## Formation energy and mean nearest-neighbour distance for a set of crystals that contain bismuth

Calculations with MACE-MPA-0 in MACE 0.3.16 were performed for 10 crystals that contain bismuth, and the resulting formation energy and mean nearest-neighbour distance are collected in the table below.

| crystal | formation energy (eV/atom) | mean nearest-neighbour distance (Å) |
|---|---|---|
| DyBi (CsCl type) | −0.601 | 3.37 |
| BiSb (R3m) | −0.010 | 3.02 |
| Ba2TaBiSe6 (Fm-3m) | −1.022 | 2.85 |
| SnPbBiP (R3m) | 0.217 | 2.84 |
| LiBiS2 (P4/mmm) | −0.676 | 2.72 |
| Y3BiSeSO4 (Amm2) | −2.616 | 2.45 |
| InBiO3 (R3c) | −1.544 | 2.18 |
| KTi2BiO6 (Pmm2) | −2.611 | 2.00 |
| TaBiO4 (C2/c) | −2.395 | 2.00 |
| ScAl2BiO6 (R3) | −2.775 | 1.97 |

As a rule, the crystals with the larger mean nearest-neighbour distance are also those with the higher formation energy. An exception is found in DyBi and SnPbBiP: DyBi has the larger mean nearest-neighbour distance of the two (3.37 Å against 2.84 Å), yet its formation energy is lower than that of SnPbBiP (−0.601 eV/atom against 0.217 eV/atom). For Ba2TaBiSe6 and SnPbBiP, the mean nearest-neighbour distance is almost equal (2.85 Å and 2.84 Å), while the formation energy is clearly not (−1.022 eV/atom and 0.217 eV/atom).